Calculations with r2SCAN in VASP provide the net spin moments per atom of the 9 crystals of space group Amm2 gathered in the table below. It should be said that the structures were not relaxed in these calculations but had been relaxed beforehand with PBE. The column of mean atomic masses is derived from the formulae and does not depend on the calculations.

```json
[
  {"crystal": "Mn5NiGeSn", "net moment per atom (μB)": 1.914, "mean atomic mass (u)": 65.6},
  {"crystal": "MgCuO2", "net moment per atom (μB)": 0.000, "mean atomic mass (u)": 30.0},
  {"crystal": "FePtB2", "net moment per atom (μB)": 0.410, "mean atomic mass (u)": 68.1},
  {"crystal": "CdCuSn2O4", "net moment per atom (μB)": 0.125, "mean atomic mass (u)": 59.7},
  {"crystal": "Mn3Cu3Sn2", "net moment per atom (μB)": 1.331, "mean atomic mass (u)": 74.1},
  {"crystal": "Cd3CoSe2S2", "net moment per atom (μB)": 0.375, "mean atomic mass (u)": 77.3},
  {"crystal": "FeCoB2", "net moment per atom (μB)": 0.269, "mean atomic mass (u)": 34.1},
  {"crystal": "Ba2NbFeO6", "net moment per atom (μB)": 0.472, "mean atomic mass (u)": 51.9},
  {"crystal": "Fe4O3F5", "net moment per atom (μB)": 0.066, "mean atomic mass (u)": 30.5}
]
```

The net spin moment per atom broadly follows the mean atomic mass, so that crystals whose mean atomic mass is higher tend to have a net spin moment per atom that is larger too. Compare Cd3CoSe2S2 and Mn5NiGeSn. Although the mean atomic mass of Cd3CoSe2S2 is higher (77.3 u against 65.6 u), its net spin moment per atom (0.375 μB) is smaller than the 1.914 μB of Mn5NiGeSn. Of the crystals listed, Mn5NiGeSn has the largest net spin moment per atom, 1.914 μB, and MgCuO2 the smallest, at 0.000 μB.